Calculations with PET-OMat-S+D3(BJ) in UPET were carried out for 13 point defects in crystals that contain arsenic, and the resulting change in volume per atom and distance to the site's neighbours are collected in the table.

| crystal | crystal structure | defect | change in volume (%) | mean distance to neighbours (Å) |
|---|---|---|---|---|
| Sb2AsS2 | C2/m | Bi-doped, cell of 30 atoms | 2.379 | 2.8667 |
| AlGa2As3 | Pm | Te-doped, cell of 24 atoms | 2.575 | 2.6823 |
| Ga3In2As5 | I-4m2 | Sn-doped, cell of 30 atoms | 1.962 | 2.6458 |
| Al3In2As5 | C2 | Sn-doped, cell of 30 atoms | 1.800 | 2.6305 |
| AlGa5As6 | P3m1 | In-doped, cell of 36 atoms | 1.233 | 2.6045 |
| Al3SbAs2 | P3m1 | Sn-doped, cell of 24 atoms | 2.292 | 2.6014 |
| Ga3InAs4 | Amm2 | Zn-doped, cell of 32 atoms | −1.879 | 2.4203 |
| RuAs2 | Pnnm | Mn-doped, cell of 24 atoms | −0.781 | 2.4046 |
| GaAlAs2 | R3m | Si-doped, cell of 28 atoms | −0.439 | 2.3963 |
| Al2GaAs3 | Imm2 | 10% Si | −0.504 | 2.3958 |
| Al2Ga4SbAs5 | P3m1 | 12.5% Be | −1.413 | 2.2979 |
| BAs | zinc blende | Se-doped, cell of 32 atoms | 0.128 | 2.1044 |
| Ga3As2P | P3m1 | N-doped, cell of 24 atoms | −4.107 | 2.0838 |

The smallest change in volume per atom is obtained for N-doped Ga3As2P (−4.107 %) and the largest change in volume per atom for Te-doped AlGa2As3 (2.575 %). A larger distance to the site's neighbours mostly goes together with a larger change in volume per atom in this table. An exception is found for Zn-doped Ga3InAs4 and Se-doped BAs: Zn-doped Ga3InAs4 has the larger distance to the site's neighbours of the two (2.4203 Å against 2.1044 Å), yet its change in volume per atom is smaller (−1.879 % against 0.128 %). Similar distance to the site's neighbours does not mean similar change in volume per atom here: Se-doped BAs and N-doped Ga3As2P are at 2.1044 Å and 2.0838 Å in distance to the site's neighbours, but at 0.128 % and −4.107 % in change in volume per atom.